### Silicon vacancies in crystals that contain germanium: outward shift of the neighbours, defect formation energy and maximum shift of a host atom

For 9 silicon vacancies in crystals that contain germanium, the outward shift of the neighbours, defect formation energy and maximum shift of a host atom given here were computed at the PET-OMat-S level using UPET.

| crystal | crystal structure | defect | mean outward shift of neighbours (Å) | defect formation energy (eV) | max. shift of a host atom (Å) |
|---|---|---|---|---|---|
| Si3GeSn2N8 | Pm | Si vacancy (site 3 of 3), cell of 27 atoms | 0.437 | 9.36 | 1.0 |
| Si3Ge3N8 | R-3m | Si vacancy (6-fold site), cell of 27 atoms | 0.144 | 8.96 | 0.1 |
| Si5GeC4 | Cm | Si vacancy (site 4 of 5), cell of 29 atoms | 0.364 | 4.47 | 0.8 |
| Si5Ge | I-4m2 | Si vacancy (site 2 of 3), cell of 29 atoms | −0.274 | 3.65 | 0.3 |
| Si5Ge3 | Amm2 | Si vacancy (next to 4 Si), +4.5% biaxial strain in the (001) plane, cell of 31 atoms | −0.133 | 3.60 | 0.2 |
| Ni6SiGe | P4/mmm | Si vacancy, cell of 31 atoms | −0.002 | 3.50 | 0.1 |
| SiGe | P-6m2 | Si vacancy, cell of 35 atoms | −0.234 | 2.78 | 0.3 |
| TiCoSi2Ge2 | R3m | Si vacancy (10-fold site), cell of 23 atoms | −0.041 | 1.73 | 0.5 |
| Si4Ge3Sn | P3m1 | Si vacancy (next to 1 Si and 3 Sn), cell of 31 atoms | −0.299 | 1.28 | 0.4 |

The highest defect formation energy in the table belongs to the Si vacancy in Si3GeSn2N8 (9.36 eV), and the lowest to the Si vacancy in Si4Ge3Sn (1.28 eV). The outward shifts of the neighbours and defect formation energies broadly follow each other: where the outward shift of the neighbours is larger, the defect formation energy is mostly higher too. The trend does not hold for the Si vacancy in TiCoSi2Ge2 and the Si vacancy in Si5Ge. Although the outward shift of the neighbours of the Si vacancy in TiCoSi2Ge2 is larger (−0.041 Å compared with −0.274 Å), its defect formation energy of 1.73 eV is lower than the 3.65 eV of the Si vacancy in Si5Ge.

The defect energies are for neutral defects, with atoms exchanged with the pure elements.